## Films with (110) faces that contain ruthenium: density of states near the Fermi level and work function

Calculations with PBE in SIESTA gave density of states near the Fermi level and work function for 13 films with (110) faces that contain ruthenium, as tabulated below. The calculations used structures previously relaxed with PBEsol.

| crystal | crystal structure | film | DOS within 0.2 eV of the Fermi level (states/eV per atom) | work function (eV) |
|---|---|---|---|---|
| Al2CuRu(110) | Cmme | 8.6 Å | 0.5 | 4.5 |
| Co3Ru2Si5(110) | P4/mmm | 4.1 Å | 0.6 | 4.9 |
| TiAlRu2(110) | Heusler | 17.0 Å | 0.7 | 4.4 |
| ZrRu(110) | CsCl type | 9.1 Å | 0.7 | 3.8 |
| TiNbRu2(110) | P4/mmm | 4.3 Å | 0.8 | 4.0 |
| AlGaNiRu(110) | P4mm | 4.2 Å | 0.8 | 4.6 |
| TaNbRu2(110) | P4/mmm | 6.4 Å | 0.9 | 4.2 |
| Al2CoRu(110) | P4/mmm | 8.2 Å | 0.9 | 4.6 |
| ZnIrRuSn(110) | P4mm | 4.4 Å | 1.1 | 4.4 |
| TaVRu2(110) | P4/mmm | 8.3 Å | 1.1 | 4.4 |
| VRuSi(110) | half-Heusler | 10.0 Å | 1.1 | 3.8 |
| Co3IrRu(110) | I4mm | 7.4 Å | 1.4 | 4.7 |
| CoRu(110) | P4/mmm | 3.6 Å | 1.8 | 4.3 |

In this table, density of states near the Fermi level and work function show no clear relation. The 4 entries that contain cobalt have an average work function of 4.6 eV, compared with 4.2 eV for all other entries.